### Calculated density of states near the Fermi level and mean nearest-neighbour distance of crystals of space group P-3m1

This table holds density of states near the Fermi level and mean nearest-neighbour distance of 15 crystals of space group P-3m1, all worked out by calculation in CP2K 2026.2 with PBE.

```
crystal,DOS within 0.2 eV of the Fermi level (states/eV per atom),mean nearest-neighbour distance (Å)
TiAl,0.766,2.80
PdPtSn2,0.441,2.78
SrAl2Ge2,0.116,2.71
LaAl2Ga2,0.469,2.70
LaAl2Ge2,0.353,2.70
RuRe,0.795,2.67
Al3Ag2,0.357,2.62
Ti2Ni,1.136,2.60
Si3Pb,0.141,2.45
Al3Ni2,0.266,2.45
ZrHf2WN4,0.476,2.26
HfMoN2,0.287,2.24
ZrMoN2,0.329,2.23
HfRu2N3,0.674,2.17
Si3C,0.172,2.03
```

TiAl has the largest mean nearest-neighbour distance in the table, at 2.80 Å, and Si3C the smallest, at 2.03 Å. There is no clear relation between the mean nearest-neighbour distance and the density of states near the Fermi level in this table. Al3Ag2 and Ti2Ni have nearly the same mean nearest-neighbour distance (2.62 Å and 2.60 Å) but clearly different density of states near the Fermi level: 0.357 states/eV per atom against 1.136 states/eV per atom.